## Basal-plane lattice thermal conductivity at 300 K and estimated Vickers hardness across crystals that contain silicon, calculated values

For 8 crystals that contain silicon I calculated the basal-plane lattice thermal conductivity at 300 K and estimated Vickers hardness with PBEsol in GPAW. The results are in the table that follows.

```
crystal  structure  basal-plane lattice thermal conductivity at 300 K (W/(m K))  estimated Vickers hardness (GPa)
Si2Sn        I-4m2                                                           39                               6.6
Si4GeSn      I-4m2                                                           39                               7.5
Si7Sn        P-4m2                                                           41                               8.0
Si7Sn        I-42m                                                           36                               8.2
Si2Ge        I-4m2                                                           68                               8.7
Si2Ge     I4_1/amd                                                           62                               8.8
Si3Ge        P-4m2                                                           72                               8.9
Si7Ge        I-42m                                                           50                               9.1
```

The data show a positive link between estimated Vickers hardness and basal-plane lattice thermal conductivity at 300 K, although some crystals may not follow it. I find that Si7Ge and Si2Ge (I-4m2) break the tendency. Si7Ge has the higher estimated Vickers hardness (9.1 GPa to 8.7 GPa), while its basal-plane lattice thermal conductivity at 300 K, 50 W/(m K), is lower than that of Si2Ge (I-4m2), 68 W/(m K).